### Calculated band gaps of crystals that contain oxygen

The entries in the table are the band gaps of 12 crystals that contain oxygen, computed with LDA in Quantum ESPRESSO. The crystal structures used here had been relaxed beforehand with PBE. The mean atomic mass is simply obtained from the formula, whereas the other values come from the calculations.

```
crystal             mean atomic mass (u)  band gap (eV)
Si2N2O (Cmc2_1)                       20           4.76
ScAlO3 (R3c)                          24           4.61
Y2O3 (P-3m1)                          45           4.04
ZnAl2O4 (spinel)                      26           3.78
Li2CdSiO4 (C222_1)                    27           2.74
BaSrHfTiO6 (Pmm2)                     55           2.41
HfTiO4 (I-4m2)                        48           2.17
LaScAl2O6 (P4/mmm)                    33           1.90
ZnGeO2 (Pmn2_1)                       43           1.69
Y4TeSeO4 (Cmmm)                       63           1.53
Cu2PbO2 (I4_1/amd)                    73           0.68
LaZnSbO (P4/nmm)                      86           0.00
```

The largest band gap in the table belongs to Si2N2O (4.76 eV), the smallest to LaZnSbO (0.00 eV). On the whole, the mean atomic mass is lower where the band gap is larger. An exception is found in BaSrHfTiO6 and ZnGeO2, where the crystal with the larger band gap, BaSrHfTiO6 (2.41 eV against 1.69 eV), has the higher mean atomic mass, 55 u against 43 u.